Calculated change in volume per atom and distance to the site's neighbours for point defects in crystals that contain rhodium

The table lists the change in volume per atom and distance to the site's neighbours of 7 point defects in crystals that contain rhodium. I calculated all values with MACE-MPA-0 in MACE.

| crystal | crystal structure | defect | change in volume (%) | mean distance to neighbours (Å) |
|---|---|---|---|---|
| RhIrO4 | Pmn2_1 | 12.5% N | 0.6 | 1.93 |
| RhO2 | rutile | 12.5% F | 2.0 | 2.11 |
| Al2CoRh | P4/mmm | Mn-doped, cell of 32 atoms | −0.4 | 2.53 |
| CrFeRh2 | I4/mmm | 6.25% Ir | 0.0 | 2.65 |
| Rh | fcc | 6.25% Fe | −0.5 | 2.70 |
| CaRh2 | cubic Laves | Pd-doped, cell of 24 atoms | 0.4 | 2.73 |
| Zr2Rh2BiSb | R3m | Se-doped, cell of 24 atoms | −1.2 | 2.74 |

The distance to the site's neighbours and the change in volume per atom tend to move in opposite directions in this set. Pd-doped CaRh2 does not follow this: its distance to the site's neighbours is larger than that of Mn-doped Al2CoRh (2.73 Å against 2.53 Å), yet its change in volume per atom is larger (0.4 % against −0.4 %).